### Films that contain tantalum compared by work function and density of states near the Fermi level

The table lists work function and density of states near the Fermi level for 8 films that contain tantalum, all computed with PBE in SIESTA. The structures were relaxed with PBEsol beforehand.

| crystal | crystal structure | film | work function (eV) | DOS within 0.2 eV of the Fermi level (states/eV per atom) |
|---|---|---|---|---|
| HfTaC2(110) | P4/mmm | 6.8 Å | 3.2 | 0.266 |
| ScTaB2(100) | Pmn2_1 | 7.8 Å | 3.2 | 0.432 |
| TiTaC2(11-20) | R-3m | 4.6 Å | 3.6 | 0.514 |
| Ta2NbC3(10-10) | P-3m1 | 10.9 Å | 3.9 | 0.401 |
| TaN(11-20) | – | 7 Å, Ta at the surface | 4.0 | 0.522 |
| TiTaSi2Ge2(100) | C2 | 4.3 Å | 4.2 | 0.464 |
| TaNbRu2(110) | P4/mmm | 8.5 Å | 4.3 | 0.980 |
| TaGe2(001) | Fddd | 11.1 Å | 4.3 | 0.633 |

The work function and the density of states near the Fermi level tend to move together: larger work function, higher density of states near the Fermi level. One exception is Ta2NbC3(10-10). Its work function is larger than that of ScTaB2(100) (3.9 eV vs 3.2 eV), but its density of states near the Fermi level is lower (0.401 states/eV per atom vs 0.432 states/eV per atom). Split the table: the 3 crystals that contain carbon average 3.6 eV in work function, the others 4.0 eV.